We calculate the maximum zone-centre phonon frequency without LO shift, mean nearest-neighbour distance and minimum optical phonon frequency of 10 crystals that contain sulfur with SevenNet-0, using SevenNet, and collect the values in the table below.

```
crystal            max. phonon at Γ, no LO shift (cm⁻¹)  mean nearest-neighbour distance (Å)  min. optical phonon at Γ (cm⁻¹)
TiCdSO2 (P4/mmm)                                    428                                2.193                           -221.3
Ge3SnS4 (Cmmm)                                      221                                2.730                           -178.9
NbS2F (Amm2)                                        571                                2.180                           -161.5
Pb4TeSeS2 (Pmmm)                                    185                                3.072                            -71.6
K2Al2TeSO2 (Pmm2)                                   591                                2.219                             17.6
PdSnS2 (Imma)                                       332                                2.451                             36.8
Zn3TeS2 (I-4m2)                                     271                                2.434                             60.0
Zn3BeS4 (P3m1)                                      575                                2.268                             60.2
In2CS (R3m)                                         580                                2.283                             65.3
PtS (P4_2/mmc)                                      389                                2.338                             69.9
```

In general, the mean nearest-neighbour distance falls as the maximum zone-centre phonon frequency without LO shift rises, although not in every case. Counter to this tendency, the mean nearest-neighbour distance of In2CS (2.283 Å) is larger than that of TiCdSO2 (2.193 Å), even though the maximum zone-centre phonon frequency without LO shift of In2CS is higher (580 cm⁻¹ vs 428 cm⁻¹). The mean nearest-neighbour distance ranges from 2.180 Å for NbS2F to 3.072 Å for Pb4TeSeS2. Negative entries in the phonon table represent imaginary frequencies. Any such mode indicates that the structure, as given, is not stable.